Crystals that contain palladium: calculated Poisson's ratio, longitudinal speed of sound, transverse speed of sound and elastic constant C13

For 18 crystals that contain palladium, the Poisson's ratio, longitudinal speed of sound, transverse speed of sound and elastic constant C13 given below were calculated with MACE-MPA-0 using MACE 0.3.16.

| crystal | Poisson's ratio | longitudinal speed of sound (km/s) | transverse speed of sound (km/s) | C13 (GPa) |
|---|---|---|---|---|
| InAuPdSn (P3m1) | 0.3881 | 3.190 | 1.364 | 57.5 |
| ThPd3 (P6_3/mmc) | 0.3434 | 4.186 | 2.044 | 110.8 |
| Pd5Sn (R32) | 0.3845 | 4.211 | 1.824 | 101.4 |
| CoPdGe (P3m1) | 0.3801 | 4.333 | 1.905 | 105.9 |
| CoPd8 (I4/mmm) | 0.3373 | 4.521 | 2.240 | 135.4 |
| Ti4CuPd (P4/mmm) | 0.3971 | 4.604 | 1.902 | 81.6 |
| FePdPt2 (P4/mmm) | 0.3153 | 4.718 | 2.450 | 171.8 |
| Fe2PdIr (P4/mmm) | 0.2877 | 4.734 | 2.585 | 137.1 |
| Pd8Mo (I4/mmm) | 0.3301 | 4.794 | 2.414 | 147.9 |
| Co3PdPt2 (P3m1) | 0.3242 | 4.877 | 2.487 | 133.6 |
| PdS (P4_2/m) | 0.3743 | 4.929 | 2.209 | 88.2 |
| CoCuPd (P-3m1) | 0.3212 | 5.119 | 2.627 | 95.0 |
| TiFe2Pd (P4mm) | 0.3480 | 5.187 | 2.505 | 127.5 |
| FeNi4Pd2Pt (P4mm) | 0.3202 | 5.230 | 2.689 | 166.0 |
| MnCo5Pd2 (I4/mmm) | 0.2801 | 5.441 | 3.007 | 129.0 |
| Co3Pd3Si2Ge (P-6) | 0.3252 | 5.484 | 2.791 | 146.7 |
| CoNiPd (P3m1) | 0.2986 | 5.581 | 2.990 | 105.8 |
| Co2PdIrSi8 (P4/mmm) | 0.3918 | 5.837 | 2.462 | 147.2 |

MnCo5Pd2 has the highest transverse speed of sound in the table, 3.007 km/s, and InAuPdSn the lowest, 1.364 km/s. Crystals with a higher longitudinal speed of sound mostly have a higher transverse speed of sound as well. The tendency does not hold for Co2PdIrSi8 and CoCuPd. Although Co2PdIrSi8 has the higher longitudinal speed of sound, 5.837 km/s compared with 5.119 km/s, its transverse speed of sound of 2.462 km/s is lower than the 2.627 km/s of CoCuPd.